**Band gaps for a set of crystals of three elements**

Values of band gaps for 11 crystals of three elements are given below. They were calculated with SIESTA 5.4.2 at the PBEsol+U level. Before these calculations, all structures had been relaxed with r2SCAN. The mean atomic mass needs no calculation. It is fixed by the formula.

| crystal | mean atomic mass (u) | band gap (eV) |
|---|---|---|
| CaTiO3 (R3c) | 27.19 | 3.2 |
| Ti2N2O (I4/mmm) | 27.95 | 1.1 |
| ZrTi3O8 (P2) | 30.23 | 3.1 |
| SrTiO3 (cubic perovskite) | 36.70 | 2.1 |
| MnSnO3 (R-3) | 44.33 | 1.2 |
| NiSnO3 (R-3) | 45.08 | 1.8 |
| Ba3Mn2O8 (R-3m) | 49.99 | 1.6 |
| La4NiO8 (Cmmm) | 57.10 | 0.8 |
| Hf3TiO8 (P-43m) | 59.28 | 3.9 |
| La4PdO8 (Cmmm) | 60.77 | 1.3 |
| La4PtO8 (Cmmm) | 67.59 | 1.9 |

For these crystals, the band gap and the mean atomic mass appear unrelated. The 5 crystals that contain titanium have a mean band gap of 2.7 eV. The others have a mean of 1.4 eV.